## Calculated volume per atom, density and formation energy of crystals that contain tantalum

Calculations with PBE+D3(BJ) in GPAW 26.7.0 gave the volume per atom, density and formation energy shown here. The set covers 7 crystals that contain tantalum. The mean atomic mass was not computed in these runs. It is set by the composition.

```
crystal   structure  volume per atom (Å³)  density (g/cm³)  formation energy (eV/atom)  mean atomic mass (u)
TaWSn2S8       P3m1                19.885             5.98                       -0.59                 71.56
TaSnS4         P2/m                21.268             5.57                       -0.81                 71.32
TaNb3Se8       P3m1                20.712             7.29                       -0.85                 90.95
TaReW2S8      P-6m2                17.669             7.76                       -0.87                 82.61
HfTaTe4        P2/m                26.560             9.06                       -0.56                144.97
TaNb3Te8       P3m1                24.919             8.22                       -0.42                123.37
Zr3TaS8        P2/m                20.723             4.75                       -1.54                 59.26
```

A higher mean atomic mass usually goes with a higher formation energy in this table. TaNb3Se8 goes against this. Its mean atomic mass is higher than that of TaWSn2S8 (90.95 u against 71.56 u). Yet its formation energy is lower (-0.85 eV/atom against -0.59 eV/atom). The formation energy spans from -1.54 eV/atom for Zr3TaS8 to -0.42 eV/atom for TaNb3Te8. Among the 4 crystals that contain sulfur, the mean formation energy is -0.95 eV/atom. Among the others it is -0.61 eV/atom.